Table of change in volume per atom and density of states near the Fermi level for iridium-doped crystals

The table below gives the change in volume per atom and density of states near the Fermi level for 6 iridium-doped crystals, all of them calculated with PBEsol in Quantum ESPRESSO.

```
crystal,crystal structure,defect,change in volume (%),DOS within 0.4 eV of the Fermi level (states/eV per atom)
Rh,fcc,"Ir-doped, cell of 27 atoms",0.13,1.36
ZrCo2,cubic Laves,"Ir-doped, cell of 24 atoms",1.59,1.23
TaNbRu6,P4/mmm,"Ir-doped, cell of 32 atoms",0.09,1.08
AlRu,CsCl type,"Ir-doped, cell of 32 atoms",0.06,0.70
RuO2,P4_2/mnm,"Ir-doped, cell of 24 atoms",0.31,0.60
LaRu4P12,Im-3,"Ir-doped, cell of 34 atoms",0.20,0.18
```

Across this set, the change in volume per atom does not follow the density of states near the Fermi level in any clear way. I find the highest density of states near the Fermi level for Ir-doped Rh (1.36 states/eV per atom) and the lowest density of states near the Fermi level for Ir-doped LaRu4P12 (0.18 states/eV per atom).